A look at density, volume per atom and formation energy in crystals that contain niobium

For 18 crystals that contain niobium, the density, volume per atom and formation energy listed here come from calculations with OFR2, carried out in VASP. One column stands apart: the mean atomic mass is read off the formula, not obtained from the calculations.

| crystal | structure | density (g/cm³) | volume per atom (Å³) | formation energy (eV/atom) | mean atomic mass (u) |
|---|---|---|---|---|---|
| Ba2NbAlO6 | Fm-3m | 6.507 | 12.518 | −3.1005 | 49.1 |
| NaNbO3 | P4mm | 4.403 | 12.363 | −2.5904 | 32.8 |
| NbGaO4 | P2/c | 5.925 | 10.585 | −2.4405 | 37.8 |
| Hf2TiNbN2 | Amm2 | 10.436 | 13.943 | −1.3409 | 87.6 |
| ZrNb2WN4 | P3m1 | 9.994 | 10.736 | −1.1991 | 64.6 |
| Hf2NbN | Cmmm | 11.954 | 16.110 | −0.8993 | 116.0 |
| Nb4C3N | Fmm2 | 7.752 | 11.291 | −0.5851 | 52.7 |
| Nb2Al3Ni | P6_3/mmc | 6.173 | 14.591 | −0.5476 | 54.2 |
| Ti3NbAl12 | Im-3m | 3.779 | 15.386 | −0.3666 | 35.0 |
| NbC | WC type | 7.570 | 11.507 | −0.2879 | 52.5 |
| NbGe2 | I4/mmm | 8.206 | 16.065 | −0.2678 | 79.4 |
| Nb6AlSb | F4_132 | 8.310 | 17.640 | −0.2626 | 88.3 |
| Nb3Al | Pm-3n | 7.420 | 17.104 | −0.2068 | 76.4 |
| Nb6AlSn | Pm-3 | 8.246 | 17.700 | −0.2048 | 87.9 |
| Nb7Mo | I4/mmm | 8.939 | 17.329 | −0.0320 | 93.3 |
| NbCr2 | cubic Laves | 8.093 | 13.466 | −0.0037 | 65.6 |
| NbCrMo | Imma | 8.771 | 15.200 | 0.0801 | 80.3 |
| Ti2Nb | Cmcm | 6.039 | 17.290 | 0.0913 | 62.9 |

At one end of the range stands Nb6AlSn, whose volume per atom of 17.700 Å³ is the largest here. At the other end is NbGaO4, with 10.585 Å³. As a rule, crystals with a larger volume per atom here also have a higher mean atomic mass, though the pattern is not without exceptions. The comparison between Ti3NbAl12 and ZrNb2WN4 breaks the pattern. The volume per atom is 15.386 Å³ for Ti3NbAl12 and 10.736 Å³ for ZrNb2WN4, but the mean atomic mass of Ti3NbAl12, 35.0 u, is lower than the 64.6 u found for ZrNb2WN4. Although Ti3NbAl12 and NbCrMo share almost the same volume per atom, namely 15.386 Å³ and 15.200 Å³, they differ markedly in mean atomic mass, with 35.0 u and 80.3 u. Taken as a group, the 3 crystals that contain oxygen reach an average volume per atom of 11.822 Å³, whereas the rest average 15.024 Å³.

It is worth keeping in mind that such calculations do not reveal whether every one of these crystals can be synthesised. Some are known only as theoretical structures.